**Table of transverse speed of sound, density, elastic constant C44 and elastic constant C33 for crystals that contain aluminium**

Values of transverse speed of sound, density, elastic constant C44 and elastic constant C33 are given for 9 crystals that contain aluminium. They were obtained from SevenNet-l3i5 calculations run in SevenNet 0.13.0.

| crystal | transverse speed of sound (km/s) | density (g/cm³) | C44 (GPa) | C33 (GPa) |
|---|---|---|---|---|
| Ta2AlRu3 (P4/mmm) | 1.56 | 12.56 | 15.2 | 382.9 |
| AlGaCoPd (P4mm) | 2.12 | 8.12 | 38.6 | 212.8 |
| Al4CuRu (I422) | 2.29 | 4.84 | 30.1 | 128.0 |
| AlInO3 (R-3c) | 3.15 | 6.14 | 86.6 | 270.8 |
| Y2ScAl2N5 (R3m) | 3.25 | 3.99 | 22.4 | 285.4 |
| RbAlSiO4 (P6_3) | 3.57 | 3.10 | 34.0 | 187.6 |
| La2YAl3O9 (P-3m1) | 4.00 | 6.05 | 66.5 | 382.9 |
| SrZrAl2O6 (P4/mmm) | 4.61 | 5.29 | 122.6 | 353.3 |
| ScAl3O6 (R3) | 5.35 | 3.90 | 107.6 | 345.7 |

The elastic constant C44 ranges from 15.2 GPa for Ta2AlRu3 to 122.6 GPa for SrZrAl2O6. Crystals with a higher elastic constant C44 tend to have a higher transverse speed of sound. An exception is AlGaCoPd: its elastic constant C44 is higher than that of Y2ScAl2N5 (38.6 GPa against 22.4 GPa), yet its transverse speed of sound is lower (2.12 km/s against 3.25 km/s).